Computed distance to the site's neighbours and change in volume per atom for point defects in crystals that contain silicon

Listed below are 13 point defects in crystals that contain silicon together with their distance to the site's neighbours and change in volume per atom, as calculated with PBE using VASP 6.6.1.

| crystal | crystal structure | defect | mean distance to neighbours (Å) | change in volume (%) |
|---|---|---|---|---|
| OsSi | P2_13 | 25% Co | 2.37 | -4.71 |
| Si2Ge3Sn7 | P3m1 | 14.3% Ga | 2.67 | -4.07 |
| Si3Ge3Sn2 | P3m1 | 8.33% Al | 2.57 | 0.48 |
| Ti2Mo2SiC3 | P6_3/mmc | 8.33% Hf | 2.25 | 0.73 |
| ZrNb3Si2C6 | P3m1 | B-doped, cell of 36 atoms | 2.05 | 1.12 |
| MoSiC2 | R3m | B-doped, cell of 28 atoms | 1.98 | 1.13 |
| TiNiSi2 | Pmn2_1 | 12.5% Hf | 2.79 | 1.25 |
| Si | diamond | 6.25% Al | 2.42 | 1.71 |
| Si2GeO6 | C2 | Ag-doped, cell of 36 atoms | 1.99 | 2.66 |
| ZnSiO3 | R32 | 25% Ga | 2.02 | 3.39 |
| Si7GeC6 | Imm2 | 7.14% In | 2.20 | 3.90 |
| Co2Si | Pnma | In-doped, cell of 24 atoms | 2.55 | 4.05 |
| CoNi2Si6 | P-3m1 | 16.7% In | 2.59 | 9.49 |

With 9.49 %, the change in volume per atom of CoNi2Si6 with 16.7% In is the largest in the table. That of OsSi with 25% Co, -4.71 %, is the smallest. No clear trend connects the distance to the site's neighbours with the change in volume per atom among these crystals. With a distance to the site's neighbours of 2.57 Å for Si3Ge3Sn2 with 8.33% Al and 2.59 Å for CoNi2Si6 with 16.7% In, the two crystals are almost equal in this respect. Their change in volume per atom, however, is 0.48 % and 9.49 %.